## Screening crystals that contain chlorine by band gaps

Here we give the band gaps for 7 crystals that contain chlorine. These are calculated values, obtained with HSE06@PBE in GPAW 26.7.0. The crystal structures used here had been relaxed beforehand with LDA. The mean atomic mass depends only on the formula, so it is not a result of the calculations.

| crystal | band gap (eV) | mean atomic mass (u) |
|---|---|---|
| Tl2ICl (R-3m) | 2.158 | 143 |
| PbClF (half-Heusler) | 4.774 | 87 |
| Cs2TeCl6 (Fm-3m) | 3.162 | 67 |
| BaClF (P4/nmm) | 6.782 | 64 |
| LaClO (P4/nmm) | 6.046 | 63 |
| SrClF (P4/nmm) | 7.278 | 47 |
| CaClF (P4/nmm) | 7.269 | 32 |

SrClF has the largest band gap in the set, at 7.278 eV, while the smallest band gap belongs to Tl2ICl, at 2.158 eV. Where the mean atomic mass is higher, the band gap is usually smaller.

Compare PbClF and Cs2TeCl6. The mean atomic mass of PbClF (87 u) is higher than that of Cs2TeCl6 (67 u), but the band gap of PbClF (4.774 eV) is larger than that of Cs2TeCl6 (3.162 eV). The band gap shows no consistent direction down the group in CaClF 7.269 eV, SrClF 7.278 eV, BaClF 6.782 eV.